This entry lists 14 crystals of space group Amm2 together with their mean nearest-neighbour distance and density, which I obtained from PET-MAD-S 1.6 calculations in UPET.

```
crystal       mean nearest-neighbour distance (Å)  density (g/cm³)
TaVIn2O8                                     1.83            5.756
HfTi3O8                                      1.88            5.663
Si3GeC4                                      1.90            3.961
NaLiMg2F6                                    2.00            3.089
Ga4AsP3                                      2.37            4.448
Al4AsP3                                      2.38            2.713
Ag5PS4I2                                     2.39            5.460
Na2LiS3                                      2.46            2.000
Ga3InBiAs3                                   2.51            5.965
BeHg2                                        2.54           10.761
In4AsP3                                      2.57            4.934
W2SiGe3                                      2.65           11.637
RbK5S6                                       2.66            2.104
Ga2In4Sb3As3                                 2.72            6.623
```

In this set the density does not follow the mean nearest-neighbour distance in any clear way.